I ran 12 crystals of space group P4/mmm through SIESTA at the vdW-DF-cx level. The table gives their density of states near the Fermi level and Fermi velocity. All crystal structures come from an earlier relaxation with PBEsol. The mean atomic mass follows from the formula alone. The calculations don't give it.

```
crystal,DOS within 0.2 eV of the Fermi level (states/eV per atom),mean atomic mass (u),mean Fermi velocity (×10⁵ m/s)
GaAuRe2,0.755,159.8,4.68
LuPtSn2,0.460,151.9,6.96
LuCd2Pt,0.486,148.7,6.44
LuGa2Pt,0.482,127.4,7.24
VIr,1.057,121.6,4.58
GaAuRu2,1.227,117.2,3.26
FeCo2Pt,1.045,92.2,3.15
FeCo2Pd,0.916,70.0,3.41
Co3Cu,1.122,60.1,2.80
FeCo2Ni,0.968,58.1,3.15
CoRuSi2,0.451,54.0,3.91
TiAlCo2,0.686,48.2,2.85
```

Co3Cu has the lowest Fermi velocity here, 2.80 ×10⁵ m/s. At the other end is LuGa2Pt, with 7.24 ×10⁵ m/s. If you sort by mean atomic mass, the Fermi velocity mostly rises along with it. A higher mean atomic mass tends to mean a higher Fermi velocity. Compare FeCo2Pt with CoRuSi2. FeCo2Pt has a higher mean atomic mass (92.2 u against 54.0 u). Its Fermi velocity, though, is lower: 3.15 ×10⁵ m/s against 3.91 ×10⁵ m/s. The mean Fermi velocity is 6.88 ×10⁵ m/s for the 3 crystals that contain lutetium. For all others it is 3.53 ×10⁵ m/s. The series FeCo2Ni 3.15 ×10⁵ m/s, FeCo2Pd 3.41 ×10⁵ m/s, FeCo2Pt 3.15 ×10⁵ m/s changes just one element, down a group. Here the Fermi velocity neither rises nor falls steadily.